### Results for crystals with the rutile structure: volume per atom, minimum direct gap and lattice parameter c

We calculated volume per atom, minimum direct gap and lattice parameter c for 9 crystals with the rutile structure. All values come from SCAN calculations carried out in VASP.

```json
[
  {"crystal": "SrBr2", "volume per atom (Å³)": 39.00, "minimum direct gap (eV)": 5.1, "c (Å)": 4.649},
  {"crystal": "PbBr2", "volume per atom (Å³)": 37.83, "minimum direct gap (eV)": 3.0, "c (Å)": 4.538},
  {"crystal": "SnBr2", "volume per atom (Å³)": 36.18, "minimum direct gap (eV)": 2.0, "c (Å)": 4.397},
  {"crystal": "CaBr2", "volume per atom (Å³)": 33.34, "minimum direct gap (eV)": 5.0, "c (Å)": 4.353},
  {"crystal": "CaCl2", "volume per atom (Å³)": 28.11, "minimum direct gap (eV)": 5.9, "c (Å)": 4.149},
  {"crystal": "MgCl2", "volume per atom (Å³)": 21.53, "minimum direct gap (eV)": 5.6, "c (Å)": 3.703},
  {"crystal": "HfO2", "volume per atom (Å³)": 12.28, "minimum direct gap (eV)": 4.4, "c (Å)": 3.194},
  {"crystal": "SnO2", "volume per atom (Å³)": 12.05, "minimum direct gap (eV)": 1.7, "c (Å)": 3.198},
  {"crystal": "SiO2", "volume per atom (Å³)": 7.77, "minimum direct gap (eV)": 6.5, "c (Å)": 2.670}
]
```

Among these crystals, SrBr2 has the largest volume per atom, 39.00 Å³, and SiO2 has the smallest, 7.77 Å³. In most pairs of crystals, the one with the larger lattice parameter c also has the larger volume per atom. The comparison of SnO2 with HfO2 runs against the tendency: the lattice parameter c of SnO2 is larger (3.198 Å against 3.194 Å), whereas its volume per atom is smaller (12.05 Å³ against 12.28 Å³). Averaged over the 3 crystals that contain oxygen, the volume per atom is 10.70 Å³, while the remaining crystals average 32.66 Å³.